Crystals with the half-Heusler structure, calculated density of states near the Fermi level and Fermi velocity

The 11 crystals with the half-Heusler structure in the table come with their density of states near the Fermi level and Fermi velocity. These are PBEsol results from FLEUR. The geometries come from an earlier relaxation with PBE. The column for mean atomic mass comes from the formula alone.

| crystal | DOS within 0.2 eV of the Fermi level (states/eV per atom) | mean Fermi velocity (×10⁵ m/s) | mean atomic mass (u) |
|---|---|---|---|
| CuClF | 2.44 | 0.653 | 39.3 |
| YInPd | 1.43 | 2.661 | 103.4 |
| MnAuSb | 0.47 | 4.544 | 124.6 |
| MnHgSi | 0.50 | 5.238 | 94.5 |
| CoPtSi | 0.54 | 5.405 | 94.0 |
| PdPtSi | 0.48 | 6.204 | 109.9 |
| MgCuSb | 0.15 | 6.591 | 69.9 |
| MnPtSb | 0.31 | 6.863 | 123.9 |
| CdCuSb | 0.33 | 8.538 | 99.2 |
| CdAuSb | 0.31 | 8.931 | 143.7 |
| PtIrSi | 0.31 | 10.135 | 138.5 |

Of all entries, PtIrSi has the highest Fermi velocity, 10.135 ×10⁵ m/s. CuClF has the lowest one, 0.653 ×10⁵ m/s. In this table, the density of states near the Fermi level tends to drop as the Fermi velocity rises. CoPtSi and MnAuSb go against this tendency. CoPtSi has the higher Fermi velocity (5.405 ×10⁵ m/s against 4.544 ×10⁵ m/s), but its density of states near the Fermi level is higher (0.54 states/eV per atom against 0.47 states/eV per atom).